## Table of band gap and maximum atomic spin moment for crystals that contain sodium

For 10 crystals that contain sodium, the band gap and maximum atomic spin moment were calculated with PBE, using GPAW 26.7.0. The results are given in the table below.

```
crystal	structure	band gap (eV)	max. spin moment of an atom (μB)
NaLaRu2O6	P4/mmm	0.00	0.346
Na2CuO2	Immm	0.00	0.512
Na4RuO4	I4/m	0.17	1.308
Na2NiCl4	Pbam	1.17	1.515
NaCoO2	Pmmn	0.00	1.595
Na2NiH4Se2O10	P-1	1.48	1.631
Na2CoSiO4	C2/m	0.19	2.490
CsNaMnH6	F-43m	2.56	2.995
Na3LiFe4Se8	P1	0.51	3.146
Na6MnCl8	Fm-3m	2.55	4.354
```

As a general tendency, the band gap is larger where the maximum atomic spin moment is larger. The tendency does not hold for every pair. For NaCoO2, the maximum atomic spin moment is larger than for Na4RuO4 (1.595 μB and 1.308 μB), but the band gap is smaller (0.00 eV and 0.17 eV). The tendency is also not followed by Na2CoSiO4 relative to Na2NiCl4. At 2.490 μB, the maximum atomic spin moment of Na2CoSiO4 is larger than that of Na2NiCl4 (1.515 μB), whereas the band gap of Na2CoSiO4, at 0.19 eV, is smaller than that of Na2NiCl4, at 1.17 eV.